## Table of films with (11-20) faces with ionisation energy, band gap and surface energy

The table lists 16 films with (11-20) faces. For each crystal it gives the ionisation energy, band gap and surface energy. All values were calculated with HSE06 in the unnamed plane-wave code.

| crystal | crystal structure | film | ionisation energy (eV) | band gap (eV) | surface energy (J/m²) |
|---|---|---|---|---|---|
| Mg3N2(11-20) | R-3c | 10.8 Å | 3.29 | 1.365 | 1.656 |
| GaCdSbSe(11-20) | R3m | 15.1 Å | 5.34 | 1.485 | 0.394 |
| MgTe(11-20) | NiAs type | 6.3 Å | 5.92 | 1.665 | 0.488 |
| InHgPSe(11-20) | R3m | 8.4 Å | 5.85 | 1.687 | 0.376 |
| ScInS2(11-20) | P6_3/mmc | 5.5 Å | 4.63 | 1.892 | 0.622 |
| CaCu2S2(11-20) | P-3m1 | 11.5 Å | 4.63 | 2.260 | 0.608 |
| Zn4CdTeSe4(11-20) | R3m | 8.2 Å | 6.01 | 2.448 | 0.224 |
| ZnInAsSe(11-20) | R3m | 4.2 Å | 5.90 | 2.646 | 0.340 |
| ScInSe2(11-20) | R3m | 3.8 Å | 5.90 | 2.659 | 0.331 |
| Mg2CdHgTe4(11-20) | P3m1 | 4.6 Å | 6.06 | 3.002 | 0.202 |
| La2MgMnO6(11-20) | R-3 | 11.0 Å | 6.98 | 3.231 | 1.195 |
| Mg2Zn3TeSe4(11-20) | R3m | 4.1 Å | 6.45 | 3.419 | 0.249 |
| CoAs2O6(11-20) | P-31m | 4.8 Å | 8.58 | 3.479 | 1.127 |
| InBiO3(11-20) | R3c | 11.7 Å | 6.80 | 3.686 | 0.957 |
| CaSnO3(11-20) | R-3 | 5.5 Å | 6.99 | 3.873 | 1.135 |
| BaNiF6(11-20) | R-3m | 7.3 Å | 10.57 | 4.253 | 0.209 |

The largest band gap belongs to BaNiF6(11-20), with 4.253 eV. The smallest belongs to Mg3N2(11-20), with 1.365 eV. The band gap mostly grows with the ionisation energy. A few crystals may break this pattern. An exception: MgTe(11-20) has an ionisation energy of 5.92 eV, above the 4.63 eV of CaCu2S2(11-20). Its band gap, 1.665 eV, is smaller than the 2.260 eV of CaCu2S2(11-20). Compare also Zn4CdTeSe4(11-20) with ScInSe2(11-20). The ionisation energy is higher for Zn4CdTeSe4(11-20), at 6.01 eV against 5.90 eV. The band gap does not follow. For Zn4CdTeSe4(11-20) it is 2.448 eV, and for ScInSe2(11-20) it is 2.659 eV, so it is smaller for Zn4CdTeSe4(11-20). Split the table by whether the crystals contain oxygen. The 4 that do have a mean band gap of 3.567 eV. The rest have 2.398 eV.